# A comparison of volume per atom and density in crystals that contain oxygen

The table below lists the volume per atom and density of 12 crystals that contain oxygen. All values were calculated with rigid-ion Morse in LAMMPS 22 Jul 2025. The calculations describe the crystals as they would be, but they do not show whether all of them can be made. Some exist only on paper.

```
crystal     structure  volume per atom (Å³)  density (g/cm³)
TiSi3O8         P-4m2                  18.5            1.949
BaSnO3           Imma                  14.0            7.191
Ba2ZrTiO6      P4/mmm                  13.8            6.149
BaSiO3           Amm2                  13.4            5.305
Zr2CoNiO6          R3                  11.9            5.540
Ti2Mn3NiO8       R-3m                  11.4            4.634
ScAlCu2O4       P-6m2                  11.3            4.818
MgZn3GeO6         R3m                  11.1            5.304
ScAlSi2O7          C2                  10.7            3.381
MnCoO2           R-3m                  10.2            5.921
Mg3ZnCoO5        Imm2                   9.4            4.879
SiGeO4           Cmmm                   8.9            5.141
```

Among these crystals, the density is highest for BaSnO3 (7.191 g/cm³) and lowest for TiSi3O8 (1.949 g/cm³). In this table, there is no clear relation between the density and the volume per atom. Density can be found by dividing the mean atomic mass by the volume per atom. If the mass is given in u and the volume in Å³, the result is multiplied by 1.6605 to convert it to g/cm³. For the crystals that contain silicon, 4 in total, the mean density is 3.944 g/cm³. For the rest it is 5.554 g/cm³.